### Volume per atom, elastic constant C12 and longitudinal speed of sound for a set of crystals of space group P-6m2

In UPET 0.3.1, we ran PET-MAD-S 1.6 calculations on 8 crystals of space group P-6m2. The table holds the resulting volume per atom, elastic constant C12 and longitudinal speed of sound. The mean atomic mass in the table is not a result of the calculations. It follows directly from the chemical formula. Calculations of this kind do not tell us whether all of these crystals can be made. Some of them exist only on paper.

| crystal | volume per atom (Å³) | C12 (GPa) | mean atomic mass (u) | longitudinal speed of sound (km/s) |
|---|---|---|---|---|
| Lu4AsPSe3 | 25.67 | 76.73 | 116 | 3.56 |
| Ba2Ag2CS | 24.14 | 50.46 | 89 | 2.92 |
| KSn2AsBr2 | 31.01 | 21.45 | 85 | 3.35 |
| HfNb2WN4 | 10.72 | 198.66 | 76 | 6.41 |
| MgCdSe2 | 26.14 | 60.54 | 74 | 3.93 |
| Zr3HfN4 | 11.90 | 102.66 | 64 | 7.21 |
| Ba2Na2CS | 25.18 | 46.52 | 61 | 3.63 |
| SrMgSi | 27.94 | 31.39 | 47 | 5.08 |

The volume per atom and the elastic constant C12 tend to move in opposite directions in this table, although not every pair of crystals follows the pattern. Lu4AsPSe3 and Ba2Ag2CS go against this tendency. The volume per atom is 25.67 Å³ for Lu4AsPSe3 and 24.14 Å³ for Ba2Ag2CS, so it is larger for Lu4AsPSe3, but the elastic constant C12 of Lu4AsPSe3 is higher: 76.73 GPa compared with 50.46 GPa. With 198.66 GPa, the elastic constant C12 of HfNb2WN4 is the highest in this table. The elastic constant C12 of KSn2AsBr2, 21.45 GPa, is the lowest.